For 9 crystals of three elements, the density and elastic constant C12 were calculated with SevenNet-l3i5, using SevenNet, and the results are collected in the table.

```
crystal    structure  density (g/cm³)  C12 (GPa)
KTlI2          P-3m1             4.52         11
KBiF6       P4_2/mcm             4.00         18
In5As2P3         R3m             4.90         35
La3ScGe3       P-6m2             5.72         59
Al2Cu3Ru3       R-3m             8.37        141
Si7PbC8         P3m1             4.57        141
CuPd2Ge      Heusler            10.10        145
TiMoN         I4_1md             7.14        152
Hf5CN4          R-3m            13.44        174
```

In the elastic constant C12 column, the top value is found for Hf5CN4 and the bottom value for KTlI2, 174 GPa and 11 GPa respectively. In most pairs of crystals, the one with the higher density also has the higher elastic constant C12. Compare La3ScGe3 with Si7PbC8: although La3ScGe3 has the higher density, 5.72 g/cm³ as opposed to 4.57 g/cm³, its elastic constant C12 (59 GPa) is lower than that of Si7PbC8 (141 GPa). Close agreement in density between KTlI2 and Si7PbC8, at 4.52 g/cm³ and 4.57 g/cm³, is not matched in elastic constant C12, which comes to 11 GPa and 141 GPa respectively.